### Crystals of two elements: Poisson's ratio and elastic constant C11

The table below lists the Poisson's ratio and elastic constant C11 of 14 crystals of two elements, calculated with SCAN in VASP 6.6.1.

```json
[
  {"crystal": "CaPd (CsCl type)", "Poisson's ratio": 0.3857, "C11 (GPa)": 89.0},
  {"crystal": "ZnO (zinc blende)", "Poisson's ratio": 0.3457, "C11 (GPa)": 206.3},
  {"crystal": "AlPd (CsCl type)", "Poisson's ratio": 0.3357, "C11 (GPa)": 229.8},
  {"crystal": "InAs (zinc blende)", "Poisson's ratio": 0.3055, "C11 (GPa)": 79.8},
  {"crystal": "RbF (rock salt)", "Poisson's ratio": 0.3033, "C11 (GPa)": 69.8},
  {"crystal": "HfO2 (P4_2/mnm)", "Poisson's ratio": 0.2949, "C11 (GPa)": 303.8},
  {"crystal": "ZrRu (CsCl type)", "Poisson's ratio": 0.2928, "C11 (GPa)": 370.4},
  {"crystal": "MgAg (CsCl type)", "Poisson's ratio": 0.2909, "C11 (GPa)": 104.1},
  {"crystal": "KI (rock salt)", "Poisson's ratio": 0.2796, "C11 (GPa)": 33.0},
  {"crystal": "HfRu (CsCl type)", "Poisson's ratio": 0.2785, "C11 (GPa)": 417.9},
  {"crystal": "PbSe (rock salt)", "Poisson's ratio": 0.2662, "C11 (GPa)": 131.9},
  {"crystal": "GaAs (zinc blende)", "Poisson's ratio": 0.2622, "C11 (GPa)": 106.1},
  {"crystal": "InN (rock salt)", "Poisson's ratio": 0.2600, "C11 (GPa)": 310.6},
  {"crystal": "SnTe (rock salt)", "Poisson's ratio": 0.2243, "C11 (GPa)": 126.8}
]
```

HfRu came out with the highest elastic constant C11, 417.9 GPa, while KI had the lowest elastic constant C11, 33.0 GPa. Across the table, the elastic constant C11 gave no clear indication of the Poisson's ratio.